**Computed lattice parameter c, formation energy, mean nearest-neighbour distance and density of crystals of space group P6_222**

Below are 6 crystals of space group P6_222 with their lattice parameter c, formation energy, mean nearest-neighbour distance and density. Each value was calculated in SevenNet 0.13.0 with SevenNet-l3i5+D3(BJ).

\begin{tabular}{lrrrr}
\hline
crystal & c (Å) & formation energy (eV/atom) & mean nearest-neighbour distance (Å) & density (g/cm³) \\
\hline
HfO2 & 6.72 & -3.219 & 1.95 & 4.702 \\
TiO2 & 6.30 & -2.919 & 1.82 & 2.224 \\
SiO2 & 5.57 & -2.808 & 1.62 & 2.402 \\
ZnF2 & 6.60 & -2.163 & 1.92 & 2.481 \\
GeO2 & 5.92 & -1.569 & 1.75 & 3.499 \\
CO2 & 4.75 & -0.631 & 1.40 & 2.928 \\
\hline
\end{tabular}

Sorting by formation energy roughly reverses the order by mean nearest-neighbour distance. Crystals with a higher formation energy mostly have a smaller mean nearest-neighbour distance. The trend does not hold for ZnF2 and TiO2. Formation energy: -2.163 eV/atom for ZnF2, -2.919 eV/atom for TiO2. Mean nearest-neighbour distance: 1.92 Å for ZnF2, 1.82 Å for TiO2. So ZnF2 has the higher formation energy, but its mean nearest-neighbour distance is larger. The formation energy is highest for CO2 and lowest for HfO2. The values are -0.631 eV/atom and -3.219 eV/atom.